This screening covered 12 crystals that contain titanium. Their density, volume per atom and formation energy were computed with optB88-vdW in VASP 6.6.1 and are collected in the table.

```
crystal,structure,density (g/cm³),volume per atom (Å³),formation energy (eV/atom)
TiMoN2,P312,7.203,9.90,-1.193
ZrTi2N3,I4/mmm,5.989,10.58,-1.908
SrTiO3,R3c,5.025,12.13,-3.508
TiFe,CsCl type,6.757,12.74,-0.497
Ti2Co3Ir3,R-3m,13.334,13.22,-0.500
TiZn,CsCl type,6.103,15.41,-0.202
HfTiSi4,F222,6.058,15.47,-0.405
TiCuAg,P3m1,7.780,15.60,0.088
TiMo,CsCl type,7.610,15.69,-0.068
Ti2Ta,P3m1,8.861,17.28,0.071
Ti3Pb,P6_3/mmc,7.875,18.49,-0.054
TiIn2Ag,P3m1,7.502,21.33,0.114
```

TiIn2Ag has the largest volume per atom in the set, at 21.33 Å³, while the smallest volume per atom belongs to TiMoN2, at 9.90 Å³. There is a general trend for the formation energy and the volume per atom to rise together, although it does not hold for every crystal. Compare TiMoN2 and SrTiO3. The formation energy of TiMoN2 (-1.193 eV/atom) is higher than that of SrTiO3 (-3.508 eV/atom), but the volume per atom of TiMoN2 (9.90 Å³) is smaller than that of SrTiO3 (12.13 Å³).